The band gap and longitudinal speed of sound of 7 crystals of space group P6_3/m were calculated with PBE by means of the unnamed code. The values are reported in the table below.

| crystal | band gap (eV) | longitudinal speed of sound (km/s) |
|---|---|---|
| Si3N4 | 4.3 | 11.21 |
| Ge3N4 | 1.8 | 7.40 |
| Sc3Ru2 | 0.0 | 5.07 |
| Sr3AlN3 | 0.5 | 5.00 |
| Sr3GaN3 | 0.6 | 4.93 |
| Ge3P4 | 0.0 | 4.65 |
| Hf3Ru2 | 0.0 | 3.92 |

The values of the longitudinal speed of sound extend from 3.92 km/s, obtained for Hf3Ru2, up to 11.21 km/s, obtained for Si3N4. The band gap and the longitudinal speed of sound are broadly related in the same sense, a larger band gap usually going with a higher longitudinal speed of sound. Comparison of Sr3GaN3 with Sc3Ru2 shows a departure from this pattern. The band gap of Sr3GaN3 is larger (0.6 eV compared with 0.0 eV), whereas its longitudinal speed of sound is lower (4.93 km/s compared with 5.07 km/s). When the 4 crystals that contain nitrogen are taken separately, their longitudinal speeds of sound average 7.13 km/s. The other crystals average 4.55 km/s.